# Values of maximum zone-centre phonon frequency without LO shift, minimum optical phonon frequency and density in a set of crystals that contain iodine

For 13 crystals that contain iodine, the maximum zone-centre phonon frequency without LO shift, minimum optical phonon frequency and density were calculated with r2SCAN+D3(BJ) using the unnamed plane-wave code, and the results are collected below.

<table>
<tr><th>crystal</th><th>max. phonon at Γ, no LO shift (cm⁻¹)</th><th>min. optical phonon at Γ (cm⁻¹)</th><th>density (g/cm³)</th></tr>
<tr><td>BiI (C2/m)</td><td>132</td><td>21.22</td><td>6.820</td></tr>
<tr><td>Au5HI4 (I4/mmm)</td><td>147</td><td>-652.43</td><td>7.895</td></tr>
<tr><td>BiTeI (P3m1)</td><td>153</td><td>60.60</td><td>6.647</td></tr>
<tr><td>BiTeI (P6_3mc)</td><td>157</td><td>16.14</td><td>6.636</td></tr>
<tr><td>SrCaSbI (P4/mmm)</td><td>172</td><td>37.42</td><td>4.410</td></tr>
<tr><td>SbTeI (P3m1)</td><td>181</td><td>64.41</td><td>5.711</td></tr>
<tr><td>Cs2PdI6 (Fm-3m)</td><td>198</td><td>24.82</td><td>5.151</td></tr>
<tr><td>AsTeI (P3m1)</td><td>218</td><td>68.91</td><td>5.717</td></tr>
<tr><td>MgI2 (CdI2 type)</td><td>264</td><td>66.58</td><td>4.477</td></tr>
<tr><td>PTeI (P3m1)</td><td>313</td><td>78.82</td><td>5.322</td></tr>
<tr><td>SnH9C3I (P2_1/m)</td><td>3158</td><td>25.48</td><td>2.550</td></tr>
<tr><td>H9C14I (Pnma)</td><td>3195</td><td>19.56</td><td>1.898</td></tr>
<tr><td>H2C6S2I2O (P-1)</td><td>3225</td><td>35.01</td><td>3.092</td></tr>
</table>

Of all entries, Au5HI4 has the highest density, at 7.895 g/cm³, and H9C14I the lowest density, at 1.898 g/cm³. In most cases, the higher the maximum zone-centre phonon frequency without LO shift, the lower the density.

The trend does not hold for AsTeI and SrCaSbI, among others: AsTeI has the higher maximum zone-centre phonon frequency without LO shift of the two (218 cm⁻¹ against 172 cm⁻¹) but a higher density (5.717 g/cm³ against 4.410 g/cm³). Here the density does not rise or fall monotonically along the group: PTeI 5.322 g/cm³, AsTeI 5.717 g/cm³, SbTeI 5.711 g/cm³, BiTeI (P3m1) 6.647 g/cm³. Averaged over the 3 crystals that contain carbon, the density is 2.513 g/cm³, against 5.879 g/cm³ for the rest. Negative entries in the phonon table denote imaginary frequencies. Such modes indicate that the structure is not stable in this form. These results do not establish that every crystal listed can be made. Some exist only as computed structures.